**Crystals of space group Fm-3m: band gaps**

This entry holds the band gaps of 12 crystals of space group Fm-3m, as calculated with r2SCAN0 in VASP 6.6.1. Structural relaxation was done beforehand with r2SCAN. The mean atomic mass is fixed by the formula and is not an output of the calculations.

```
crystal    band gap (eV)  mean atomic mass (u)
Rb2SnF6             9.23                  44.8
Rb2TiCl6            4.46                  47.9
Rb2ZrCl6            5.97                  52.8
Rb2SnCl6            4.90                  55.8
Rb2TeCl6            4.23                  56.8
ZrTiPb2O6           4.89                  64.9
Rb2PbCl6            3.21                  65.6
TaFePb2O6           4.23                  74.7
Rb2SnBr6            3.28                  85.5
Rb2TeBr6            3.45                  86.4
Rb2SnI6             1.68                 116.8
Rb2TeI6             2.67                 117.8
```

Of all entries, Rb2SnF6 shows the largest band gap (9.23 eV) and Rb2SnI6 the smallest (1.68 eV). On the whole, the band gap falls as the mean atomic mass rises: where the mean atomic mass is higher, the band gap is mostly smaller.

Compare Rb2SnCl6 and Rb2TiCl6: mean atomic mass 55.8 u and 47.9 u, band gap 4.90 eV and 4.46 eV. Here the crystal with the higher mean atomic mass has the larger band gap, against the trend. Comparing Rb2TeBr6 with Rb2PbCl6 gives one more exception. The band gap of Rb2TeBr6 is larger than that of Rb2PbCl6 (3.45 eV and 3.21 eV), even though Rb2TeBr6 has the higher mean atomic mass (86.4 u and 65.6 u). The series Rb2SnF6 9.23 eV, Rb2SnCl6 4.90 eV, Rb2SnBr6 3.28 eV, Rb2SnI6 1.68 eV shows the band gap decreasing with each step down the group.